### Results for films with (010) faces: minimum direct gap and electron affinity

For 8 films with (010) faces I computed the minimum direct gap and electron affinity with PBE in SIESTA. The table gives the results.

| crystal | crystal structure | film | minimum direct gap (eV) | electron affinity (eV) |
|---|---|---|---|---|
| LiAg3Br4(010) | C2/m | 6.1 Å | 1.6 | 3.767 |
| Ga5SbAs4(010) | Cm | 8.3 Å | 1.2 | 3.624 |
| YTaPb2O6(010) | Amm2 | 9.3 Å | 2.5 | 3.429 |
| YSc2In2N5(010) | Imm2 | 9.4 Å | 1.3 | 2.376 |
| MgSiN2(010) | Pna2_1 | 13.0 Å | 3.3 | 2.298 |
| Sr2HfO4(010) | Pbam | 5.2 Å | 3.1 | 0.929 |
| CaMgC4(010) | Cm | 7.4 Å | 2.9 | 3.008 |
| Mg3CdO4(010) | Cm | 6.7 Å | 2.1 | 3.393 |

The electron affinity ranges from 0.929 eV for Sr2HfO4(010) to 3.767 eV for LiAg3Br4(010). Crystals with a larger electron affinity mostly have a smaller minimum direct gap. An exception to this tendency: YTaPb2O6(010) has an electron affinity of 3.429 eV, above the 2.376 eV of YSc2In2N5(010), but its minimum direct gap (2.5 eV) is larger than that of YSc2In2N5(010) (1.3 eV).